For 7 crystals with the Heusler structure that contain rhodium, the table reports the Poisson's ratio, elastic constant C12 and lattice parameter a. These are calculated values: UPET 0.3.1 was used with PET-OMAD-S throughout.

\begin{tabular}{lrrr}
\hline
crystal & Poisson's ratio & C12 (GPa) & a (Å) \\
\hline
LiSc2Rh & 0.36 & 65.5 & 6.4721 \\
LiIn2Rh & 0.33 & 87.4 & 6.4237 \\
LiGa2Rh & 0.36 & 109.3 & 5.9840 \\
LiAl2Rh & 0.29 & 100.3 & 5.9771 \\
Ga2RhRu & 0.30 & 142.8 & 5.9698 \\
LiZn2Rh & 0.36 & 105.8 & 5.9322 \\
Al2CuRh & 0.37 & 147.3 & 5.9282 \\
\hline
\end{tabular}

Of all crystals in the table, Al2CuRh has the highest elastic constant C12 (147.3 GPa) and LiSc2Rh the lowest (65.5 GPa). There is a tendency, with some exceptions, for the elastic constant C12 to be lower in crystals where the lattice parameter a is larger. Compare LiGa2Rh with LiAl2Rh. Although LiGa2Rh has the larger lattice parameter a (5.9840 Å, against 5.9771 Å for LiAl2Rh), its elastic constant C12 of 109.3 GPa is higher than the 100.3 GPa of LiAl2Rh. Consider LiAl2Rh 100.3 GPa, LiGa2Rh 109.3 GPa, LiIn2Rh 87.4 GPa. Here a single element moves down its group, yet the elastic constant C12 follows no single direction.